The gap between filled and empty levels and maximum atomic spin moment shown here for 17 point defects in crystals that contain oxygen were not measured but calculated, with DD-RSH-CAM as implemented in the unnamed code. The calculations used structures that had previously been relaxed with HSE06.

```
crystal     crystal structure                                     defect  gap between filled and empty levels (eV)  max. spin moment of an atom (μB)
PbTiO3                   P4mm                 Au-doped, cell of 40 atoms                                       2.4                             0.795
MgMoO4                   C2/m                  V-doped, cell of 24 atoms                                       4.9                             0.636
Al2O3                    C2/m                 As-doped, cell of 60 atoms                                       3.2                             0.357
Li7TaO6                    R3                 Zn-doped, cell of 28 atoms                                       2.7                             0.109
Mg2V2O7                  C2/m  O vacancy (2-fold site), cell of 32 atoms                                       5.6                             0.806
In2O3                    R-3c                                   6.25% Cu                                       4.0                             1.375
MnNiHO3                Cmc2_1                 Ag-doped, cell of 24 atoms                                       2.8                             3.574
In2Si2O7                 C2/m                 Fe-doped, cell of 44 atoms                                       3.4                             3.807
SnO2                     Pbcn                                     25% Mn                                       4.6                             3.028
KZn2BBr2O3                R32                 As-doped, cell of 36 atoms                                       3.9                             0.263
CdSiSnO5                 C2/c               Cd vacancy, cell of 47 atoms                                       3.7                             0.913
In2Ge2O7                 C2/m                 Bi-doped, cell of 33 atoms                                       2.7                             0.301
SrAl4O7                  C2/c                 Pb-doped, cell of 48 atoms                                       3.9                             0.315
KPH2O4                   Fdd2                 Si-doped, cell of 32 atoms                                       6.3                             0.460
Ba2SnO4                I4/mmm                 Bi-doped, cell of 35 atoms                                       2.2                             0.285
ZrO2                   P2_1/c                 Mg-doped, cell of 24 atoms                                       3.7                             0.879
BeO                  P4_2/mnm                 Au-doped, cell of 64 atoms                                       4.6                             0.547
```

Among these crystals, Zn-doped Li7TaO6 had the smallest maximum atomic spin moment (0.109 μB) and Fe-doped In2Si2O7 the largest (3.807 μB). The maximum atomic spin moment did not follow the gap between filled and empty levels in any recognizable way among these crystals.